Here are Debye temperature and volume per atom for 16 crystals of the Cu3Au type. All values come from PBEsol calculations run in VASP.

```json
[
  {"crystal": "Au3Pb", "elastic Debye temperature (K)": 72.34, "volume per atom (Å³)": 19.58},
  {"crystal": "Ag3Pb", "elastic Debye temperature (K)": 165.92, "volume per atom (Å³)": 19.21},
  {"crystal": "La3In", "elastic Debye temperature (K)": 182.41, "volume per atom (Å³)": 30.67},
  {"crystal": "La3Sn", "elastic Debye temperature (K)": 204.64, "volume per atom (Å³)": 30.30},
  {"crystal": "Zn3Au", "elastic Debye temperature (K)": 205.50, "volume per atom (Å³)": 14.63},
  {"crystal": "CaIn3", "elastic Debye temperature (K)": 219.11, "volume per atom (Å³)": 24.92},
  {"crystal": "Li3Ag", "elastic Debye temperature (K)": 255.65, "volume per atom (Å³)": 16.17},
  {"crystal": "LaGe3", "elastic Debye temperature (K)": 304.94, "volume per atom (Å³)": 20.98},
  {"crystal": "AuRh3", "elastic Debye temperature (K)": 355.82, "volume per atom (Å³)": 14.34},
  {"crystal": "Zr3Al", "elastic Debye temperature (K)": 372.24, "volume per atom (Å³)": 20.29},
  {"crystal": "Zn3W", "elastic Debye temperature (K)": 382.63, "volume per atom (Å³)": 13.81},
  {"crystal": "Mg3Al", "elastic Debye temperature (K)": 423.23, "volume per atom (Å³)": 20.63},
  {"crystal": "TaCo3", "elastic Debye temperature (K)": 499.36, "volume per atom (Å³)": 11.55},
  {"crystal": "TiNi3", "elastic Debye temperature (K)": 532.75, "volume per atom (Å³)": 11.26},
  {"crystal": "Co3Ni", "elastic Debye temperature (K)": 542.23, "volume per atom (Å³)": 10.38},
  {"crystal": "MnCo3", "elastic Debye temperature (K)": 630.17, "volume per atom (Å³)": 10.14}
]
```

- The volume per atom of La3In is largest in the table at 30.67 Å³, while that of MnCo3 is smallest at 10.14 Å³.
- Volume per atom and Debye temperature tend to move in opposite directions here: where the volume per atom is larger, the Debye temperature is mostly lower.
- Mg3Al and Zn3Au don't fit this. The volume per atom of Mg3Al is larger (20.63 Å³ vs. 14.63 Å³), but its Debye temperature of 423.23 K is higher than the 205.50 K of Zn3Au.
- On average, the volume per atom is 27.32 Å³ for the 3 crystals that contain lanthanum and 15.92 Å³ for the others.